The table below lists distance to the site's neighbours and change in volume per atom for 11 point defects in crystals that contain titanium, all calculated with MACE-MPA-0 in MACE.

| crystal | crystal structure | defect | mean distance to neighbours (Å) | change in volume (%) |
|---|---|---|---|---|
| TiNbAlC | P-3m1 | 12.5% Zn | 2.99 | 0.2 |
| TiS | WC type | Sn-doped, cell of 36 atoms | 2.67 | 2.1 |
| ZrTiSi4 | Amm2 | Sb-doped, cell of 30 atoms | 2.85 | 2.1 |
| TiCrAlC | P6_3mc | Zr-doped, cell of 32 atoms | 2.23 | 1.6 |
| ZrTiN2 | R-3m | Fe-doped, cell of 28 atoms | 2.22 | 0.0 |
| Ba2SrTi3O9 | P4mm | Ni-doped, cell of 30 atoms | 2.06 | -1.1 |
| Hf2TiN3 | P2_1/m | O-doped, cell of 24 atoms | 2.33 | 0.3 |
| Ti2N | I4_1/amd | 12.5% V | 2.02 | -2.2 |
| Ti3Zn3N | Fd-3m | C-doped, cell of 28 atoms | 2.15 | 0.5 |
| TiCrB4 | P6/mmm | 6.25% C | 1.70 | -0.8 |
| HfTiCN | P4mm | B-doped, cell of 32 atoms | 2.24 | 1.3 |

The largest distance to the site's neighbours in the table belongs to TiNbAlC with 12.5% Zn (2.99 Å), the smallest to TiCrB4 with 6.25% C (1.70 Å). The change in volume per atom and the distance to the site's neighbours tend to go up together: where the change in volume per atom is larger, the distance to the site's neighbours is mostly larger as well. Look at Zr-doped TiCrAlC and TiNbAlC with 12.5% Zn to see that the rule is not strict: Zr-doped TiCrAlC has a larger change in volume per atom (1.6 % against 0.2 %), but a smaller distance to the site's neighbours (2.23 Å against 2.99 Å).